This table lists the volume per atom, bulk modulus and lattice parameter b of 15 crystals of space group P1 that contain oxygen, calculated with SevenNet-l3i5+D3(BJ) in SevenNet 0.13.0.

| crystal | volume per atom (Å³) | bulk modulus (GPa) | b (Å) |
|---|---|---|---|
| Mg6Zn4CdHgO12 | 12.82 | 117 | 6.262 |
| Ba3SrSn4O8 | 19.21 | 46 | 5.416 |
| Mg3ZnSi2Sn2O12 | 11.29 | 104 | 6.817 |
| HfSi2PbN4O2 | 14.23 | 92 | 5.477 |
| ZrHfSi2N4O2 | 14.12 | 100 | 5.486 |
| HfTiSi2N4O2 | 13.42 | 101 | 5.377 |
| ZrHf3O8 | 11.61 | 175 | 5.215 |
| Al3InP2O10 | 10.43 | 105 | 6.166 |
| AlInPO5 | 11.84 | 66 | 6.621 |
| Ta6NbSbN8O8 | 13.66 | 205 | 7.779 |
| Si2GeSnO8 | 16.38 | 22 | 5.166 |
| BaSr3Sn4O8 | 17.89 | 47 | 5.239 |
| ZrNb2Si3O12 | 16.19 | 37 | 5.884 |
| ZrHf2Si3O12 | 16.65 | 38 | 5.808 |
| AlIn3P2O10 | 12.63 | 65 | 6.648 |

In most cases, the crystals with a higher bulk modulus show a smaller volume per atom. Compare Ta6NbSbN8O8 with Mg3ZnSi2Sn2O12. Although the bulk modulus of Ta6NbSbN8O8 is higher (205 GPa against 104 GPa), its volume per atom is larger, at 13.66 Å³ against 11.29 Å³. A further case is Ba3SrSn4O8 compared with Si2GeSnO8. With 46 GPa against 22 GPa, the bulk modulus of Ba3SrSn4O8 is higher, yet its volume per atom is larger: 19.21 Å³ for Ba3SrSn4O8 and 16.38 Å³ for Si2GeSnO8. For the 4 crystals that contain nitrogen, the mean bulk modulus comes to 124 GPa. The remaining crystals average 75 GPa. At 205 GPa, the bulk modulus of Ta6NbSbN8O8 is the highest bulk modulus here. The lowest bulk modulus is that of Si2GeSnO8, at 22 GPa.